# Crystals that contain niobium: band gaps

The table lists the band gaps of 8 crystals that contain niobium, calculated with LDA+U in GPAW. The crystal structures were relaxed beforehand with PBEsol. The mean atomic mass is not a calculated result but follows from the formula.

| crystal | structure | mean atomic mass (u) | band gap (eV) |
|---|---|---|---|
| NbTeF2 | P4/mmm | 64.63 | 0.0 |
| TiNb2WO8 | Pm | 45.46 | 0.0 |
| Ba2NbFeO6 | P4/mmm | 51.94 | 0.0 |
| Nb2O5 | I4/mmm | 37.97 | 0.7 |
| TaNbO5 | I4mm | 50.55 | 1.2 |
| K2Li8NbVO10 | P1 | 19.89 | 2.5 |
| K2Li8NbSbO10 | P1 | 23.11 | 3.6 |
| K2Li8TaNbO10 | P1 | 25.80 | 4.0 |

Averaged over the 3 crystals that contain potassium, the band gap is 3.4 eV. For the rest it is 0.4 eV. Across the table, the band gap tends to be smaller in crystals whose mean atomic mass is higher. Compare K2Li8TaNbO10 and K2Li8NbVO10: the mean atomic mass is 25.80 u for K2Li8TaNbO10 and 19.89 u for K2Li8NbVO10, while the band gap is 4.0 eV and 2.5 eV. So the crystal with the higher mean atomic mass here has the larger band gap.